## Computed band gap and maximum atomic spin moment of crystals of three elements

For this part of the report, 10 crystals of three elements were calculated with AM05+U in VASP, and their band gap and maximum atomic spin moment are given in the table. The atomic positions and cell shapes came from an earlier relaxation with PBEsol.

| crystal | band gap (eV) | max. spin moment of an atom (μB) |
|---|---|---|
| EuZn2Sb2 (P-3m1) | 0.0 | 6.76 |
| DyMn2Si2 (I4/mmm) | 0.0 | 4.50 |
| MnAl2Te4 (Fmm2) | 1.0 | 4.50 |
| VFeO3 (R3c) | 0.4 | 4.24 |
| CaFeF4 (I4/mcm) | 3.0 | 3.79 |
| TiCrO3 (R3c) | 0.0 | 3.22 |
| ScCrO3 (R3c) | 3.0 | 2.92 |
| VCrO3 (R3c) | 0.8 | 2.82 |
| MgCo2O3 (P3m1) | 1.3 | 2.74 |
| HfVS4 (Pc) | 0.0 | 1.39 |

Of all the crystals in the table, EuZn2Sb2 had the largest maximum atomic spin moment (6.76 μB), and HfVS4 had the smallest maximum atomic spin moment (1.39 μB). Sorting the crystals by band gap did not bring them into any recognisable order of maximum atomic spin moment. The 3 crystals that contain vanadium had a mean maximum atomic spin moment of 2.82 μB, while the mean for the remaining crystals was 4.06 μB.